**Computed density and effective electron mass for crystals of two elements**

This table covers 10 crystals of two elements. The density and effective electron mass shown for each were computed with rSCAN, and the runs were done in GPAW 26.7.0.

```
crystal,density (g/cm³),electron mass (mₑ)
CuI (zinc blende),5.71,0.18
MgTe2 (Pa-3),5.22,0.52
CrSi2 (P6_422),5.14,0.89
CdS (wurtzite),4.76,0.16
InP (zinc blende),4.73,0.07
MgSe2 (Pa-3),4.47,0.67
GaP (wurtzite),4.07,0.19
ScN (P6_3/mmc),3.68,0.40
Mg3As2 (Pn-3m),3.16,0.12
SiS2 (I-42d),2.29,0.51
```

In this table, CuI has the highest density, at 5.71 g/cm³, and SiS2 the lowest, at 2.29 g/cm³. We see no clear trend linking the density to the effective electron mass in this set. For MgTe2 and CrSi2, the density hardly differs (5.22 g/cm³ against 5.14 g/cm³), whereas the effective electron mass does (0.52 mₑ against 0.89 mₑ).